### Results for point defects in crystals that contain zinc: maximum shift of a host atom and outward shift of the neighbours

This table collects the maximum shift of a host atom and outward shift of the neighbours of 7 point defects in crystals that contain zinc. Each value was calculated in SevenNet with SevenNet-l3i5.

| crystal | crystal structure | defect | max. shift of a host atom (Å) | mean outward shift of neighbours (Å) |
|---|---|---|---|---|
| Zn3Pd | P-6m2 | Zn vacancy (next to 3 Pd and 9 Zn), cell of 35 atoms | 0.1 | −0.06 |
| MgZn2S3 | P3m1 | Zn vacancy (site 2 of 2), cell of 23 atoms | 0.1 | −0.08 |
| Zn2BeCdS4 | P3m1 | Zn-on-Cd antisite, cell of 32 atoms | 0.2 | −0.14 |
| MgZnCd2O4 | Pm | Zn-on-Cd antisite (site 1 of 2), cell of 32 atoms | 0.2 | −0.18 |
| BaZnPF | P4/nmm | P-on-Zn antisite, cell of 32 atoms | 0.3 | −0.27 |
| Zn6SeS5 | P3m1 | Zn vacancy (site 5 of 6), cell of 35 atoms | 0.3 | −0.22 |
| ZnTe | zinc blende | Zn-on-Te antisite, cell of 32 atoms | 0.3 | −0.32 |

Crystals with a larger outward shift of the neighbours tend to have a smaller maximum shift of a host atom.